A table of Young's modulus, Poisson's ratio, transverse speed of sound and density for crystals that contain silicon

Here we look at 8 crystals that contain silicon. Their Young's modulus, Poisson's ratio, transverse speed of sound and density, as listed below, are results of calculations with LDA, performed in VASP.

```
crystal    structure  Young's modulus (GPa)  Poisson's ratio  transverse speed of sound (km/s)  density (g/cm³)
Mg6SiTe2C      Fm-3m                     89            0.254                              3.15              3.6
SiGe           P-6m2                    140            0.225                              3.79              4.0
SiGe2         Pmn2_1                    138            0.215                              3.56              4.5
SiSn        wurtzite                     99            0.246                              2.92              4.6
SnSiO4        I4_1md                    272            0.308                              4.18              5.9
LiCo2Si      Heusler                    325            0.236                              4.46              6.6
CrWSi4          Cmmm                    439            0.173                              4.92              7.7
SiPbO4          Cmmm                    161            0.377                              2.74              7.8
```

Among these crystals, the density is highest for SiPbO4 and lowest for Mg6SiTe2C, with values of 7.8 g/cm³ and 3.6 g/cm³ respectively. In most cases, a crystal whose density is higher also has a Young's modulus that is higher. The tendency does not hold for every pair. Compare SiSn and SiGe: SiSn has the higher density (4.6 g/cm³ against 4.0 g/cm³), while its Young's modulus is lower (99 GPa against 140 GPa). One more exception can be observed. Here SiPbO4 shows a higher density than LiCo2Si, with 7.8 g/cm³ against 6.6 g/cm³, while the Young's modulus of SiPbO4 (161 GPa) is lower than that of LiCo2Si (325 GPa). For CrWSi4 the density is 7.7 g/cm³ and for SiPbO4 it is 7.8 g/cm³, almost the same value. The Young's modulus, on the other hand, is 439 GPa for CrWSi4 and 161 GPa for SiPbO4.